Below, the volume per atom, longitudinal speed of sound and bulk modulus of 9 crystals of space group Pc are shown. These values were obtained from MACE-MPA-0 calculations in MACE.

| crystal | volume per atom (Å³) | longitudinal speed of sound (km/s) | bulk modulus (GPa) |
|---|---|---|---|
| Li2MgSnS4 | 22.81 | 4.663 | 34.08 |
| HfVS4 | 17.99 | 3.942 | 48.87 |
| Si3Ge3Sn2 | 25.06 | 4.859 | 63.89 |
| BeAg2SiO4 | 11.63 | 5.434 | 115.24 |
| YTaSiGe | 18.58 | 5.273 | 135.17 |
| Y3InO6 | 14.06 | 6.191 | 140.44 |
| TiVO4 | 10.60 | 7.716 | 155.62 |
| TiNbO4 | 10.32 | 6.863 | 164.51 |
| TaNbN2 | 10.94 | 6.951 | 350.61 |

In most cases, a larger volume per atom goes with a lower longitudinal speed of sound. Exceptions may occur. Si3Ge3Sn2 is an exception. Its volume per atom is larger than that of HfVS4 (25.06 Å³ against 17.99 Å³). Yet its longitudinal speed of sound, 4.859 km/s, is higher than that of HfVS4, 3.942 km/s.

Averaged over the 4 crystals that contain oxygen, the volume per atom is 11.65 Å³. Averaged over the others, it is 19.08 Å³. At the top of the range in volume per atom stands Si3Ge3Sn2, with 25.06 Å³. At the bottom stands TiNbO4, with 10.32 Å³.